# Calculated band gap, formation energy, mean nearest-neighbour distance and effective electron mass for a set of crystals that contain antimony

This table gives calculated values of the band gap, formation energy, mean nearest-neighbour distance and effective electron mass for 7 crystals that contain antimony. The calculations used PBE+D3(BJ) and were carried out in CP2K 2026.2.

```
crystal	structure	band gap (eV)	formation energy (eV/atom)	mean nearest-neighbour distance (Å)	electron mass (mₑ)
KNa2SbBr6	P4/m	0.638	-1.28	2.9310	0.177
LiSbO2	R-3m	0.624	-1.26	2.3187	0.365
Sb2SeSI2	Pmn2_1	1.364	-0.50	2.7847	0.308
Mg3SbAs	C2/m	0.359	-0.44	2.7206	0.224
Al3GaSbAs3	Ima2	0.514	-0.30	2.4842	0.136
Al2SbAs	P3m1	0.334	-0.22	2.5192	0.107
Al5Sb3AsP	R3m	0.362	-0.19	2.5124	0.133
```

The formation energy and the effective electron mass vary largely in opposite directions: a higher formation energy usually coincides with a smaller effective electron mass. One deviation concerns Sb2SeSI2 and KNa2SbBr6. The formation energy is higher for Sb2SeSI2, at -0.50 eV/atom against -1.28 eV/atom, but the effective electron mass of Sb2SeSI2, 0.308 mₑ, is larger than that of KNa2SbBr6, 0.177 mₑ. The effective electron mass ranges from 0.107 mₑ for Al2SbAs to 0.365 mₑ for LiSbO2.